The table below lists the mean nearest-neighbour distance and transverse speed of sound of 9 crystals that contain lithium, all calculated with MACE-MPA-0+D3(BJ) in MACE 0.3.16.

| crystal | structure | mean nearest-neighbour distance (Å) | transverse speed of sound (km/s) |
|---|---|---|---|
| LiInBi4Sb4Te14 | P2/m | 3.0179 | 1.601 |
| LiSbSe2 | Cm | 2.6741 | 1.886 |
| Li2SnS3 | Cmc2_1 | 2.3763 | 2.279 |
| Li3TaNb2O9 | Cm | 1.9196 | 2.400 |
| LiTa2AgO6 | Cmmm | 2.0873 | 3.409 |
| LiTaO3 | R3c | 1.9420 | 3.478 |
| KLiTa2O6 | Cmmm | 2.1174 | 3.897 |
| RbLiTa2O6 | Fm-3m | 2.1644 | 4.018 |
| NaCa2LiSi2H2O8 | P1 | 1.6130 | 4.098 |

No crystal in the table has a mean nearest-neighbour distance above that of LiInBi4Sb4Te14, which comes to 3.0179 Å, and none falls below that of NaCa2LiSi2H2O8, at 1.6130 Å. As a loose trend, the transverse speed of sound is lower in those crystals whose mean nearest-neighbour distance is larger. The trend is not without exceptions. The mean nearest-neighbour distance of RbLiTa2O6 is larger than that of Li3TaNb2O9, 2.1644 Å compared with 1.9196 Å, but the transverse speed of sound of RbLiTa2O6 is higher: 4.018 km/s against 2.400 km/s.